**Sheets that contain oxygen: ionisation energy and minimum direct gap**

The table lists the ionisation energy and minimum direct gap of 10 sheets that contain oxygen, which we calculate with HSE06@PBE in GPAW. Before these calculations, we relax the crystal structures with r2SCAN.

```
crystal	form	ionisation energy (eV)	minimum direct gap (eV)
Tl2O	parallel, Tl over Tl	5.1	1.1
PbO	single layer	5.7	3.5
MgSnO2	single layer	5.7	3.3
GeO	single layer	6.5	3.9
WO2	single layer	6.6	2.7
BiOF	single layer	7.9	5.3
BiClO	single layer	8.2	4.7
CdMoTeO6	single layer	8.9	4.8
SnO2	single layer	9.7	4.9
CdMoSeO6	single layer	9.7	5.1
```

Crystals with a larger minimum direct gap mostly have a higher ionisation energy as well. PbO and WO2 run against this tendency: PbO has the larger minimum direct gap of the two (3.5 eV against 2.7 eV), yet its ionisation energy, 5.7 eV, is lower than that of WO2, 6.6 eV. Another exception involves BiOF and CdMoTeO6. Although the minimum direct gap of BiOF is larger (5.3 eV against 4.8 eV), the ionisation energy of BiOF is lower than that of CdMoTeO6 (7.9 eV against 8.9 eV).